### Mean nearest-neighbour distance, work function and surface energy in a set of films with (010) faces

The following table holds calculated values. It gives the mean nearest-neighbour distance, work function and surface energy for 13 films with (010) faces. The calculations used PBE in Quantum ESPRESSO 7.5.

| crystal | crystal structure | film | mean nearest-neighbour distance (Å) | work function (eV) | surface energy (J/m²) |
|---|---|---|---|---|---|
| MoSi2C3(010) | Imm2 | 4.8 Å | 1.825 | 5.317 | 1.542 |
| ZrTi5N6(010) | C2/m | 13.7 Å | 2.074 | 3.181 | 2.656 |
| NiSi(010) | Pmmn | 11.4 Å | 2.329 | 4.887 | 1.606 |
| FeCo(010) | P2_1/m | 10.0 Å | 2.403 | 4.832 | 2.314 |
| Zr2CoP(010) | P2_1/m | 7.3 Å | 2.415 | 3.540 | 1.921 |
| ZrTiSi4(010) | P2_1/m | 3.6 Å | 2.453 | 4.272 | 1.580 |
| AlPd2(010) | Pnma | 6.2 Å | 2.537 | 4.658 | 1.565 |
| ZrHfSi2(010) | Pmc2_1 | 5.3 Å | 2.567 | 3.979 | 2.252 |
| W5Mo(010) | Cmmm | 4.5 Å | 2.602 | 4.540 | 3.036 |
| TiMo(010) | Cmmm | 9.3 Å | 2.677 | 4.603 | 2.152 |
| WMo(010) | Cmmm | 11.2 Å | 2.687 | 4.602 | 3.043 |
| TiW(010) | Cmmm | 11.4 Å | 2.703 | 4.562 | 2.413 |
| In4Sn(010) | C2/m | 7.1 Å | 3.231 | 3.981 | 0.342 |

In this table, the mean nearest-neighbour distance and the work function show no clear relation. The mean nearest-neighbour distance ranges from 1.825 Å for MoSi2C3(010) to 3.231 Å for In4Sn(010). FeCo(010) has a mean nearest-neighbour distance of 2.403 Å, close to the 2.415 Å of Zr2CoP(010). Its work function of 4.832 eV is clearly apart from the 3.540 eV of Zr2CoP(010).